The table below lists the calculated maximum gap near the Fermi level and maximum atomic spin moment of 17 point defects in crystals that contain nitrogen. All values were obtained with PBE in VASP 6.6.1. The crystal structures used here had been relaxed beforehand with a different method, PBEsol.

```
crystal      crystal structure                                                                     defect  max. gap near the Fermi level (eV)  max. spin moment of an atom (μB)
B3PC6N2                     P1                                                  O-doped, cell of 48 atoms                                 0.7                               0.3
Si3Ge3N8                    R3                                           N interstitial, cell of 29 atoms                                 0.9                               0.3
Si3N4                   P6_3/m                                                  S-doped, cell of 42 atoms                                 2.8                               0.0
TaNbAl2N4O2                 P1                                                 Si-doped, cell of 30 atoms                                 0.7                               0.2
BC2N                    P222_1  N interstitial, −0.8% biaxial strain in the (010) plane, cell of 65 atoms                                 1.0                               0.4
ScAlN2                  P4/mmm                                           N interstitial, cell of 33 atoms                                 0.3                               0.2
ScAl7N8                     Cm                                                                   14.3% Hg                                 2.0                               0.2
Si2GeN4                     Pm                                 Ge vacancy (site 2 of 2), cell of 27 atoms                                 2.8                               0.7
Ge3N4                    I-43d                                                N vacancy, cell of 27 atoms                                 0.9                               0.1
ScAl3N4                     Pm                                                                   6.25% Si                                 1.6                               0.2
AlN                   wurtzite       Ge-doped, +2.4% biaxial strain in the (0001) plane, cell of 48 atoms                                 1.8                               0.3
B3P2N                   Cmc2_1                                                  O-doped, cell of 48 atoms                                 1.1                               0.3
Al2B3N5                     C2                                  N vacancy (site 2 of 3), cell of 29 atoms                                 2.1                               0.2
BN                           –                                           C-doped, sheet, cell of 32 atoms                                 3.5                               0.3
Ca2IN                     R-3m                                               Ca vacancy, cell of 27 atoms                                 2.3                               0.4
Sr2NCl                    R-3m          C-doped, +1% biaxial strain in the (0001) plane, cell of 28 atoms                                 0.8                               0.3
Ta3Al3N8                    Pm                                 Al vacancy (site 3 of 3), cell of 41 atoms                                 1.0                               0.5
```

The maximum atomic spin moment does not follow the maximum gap near the Fermi level in any evident way across this set. The largest maximum gap near the Fermi level in the table belongs to C-doped BN (3.5 eV), and the smallest belongs to the N interstitial in ScAlN2 (0.3 eV).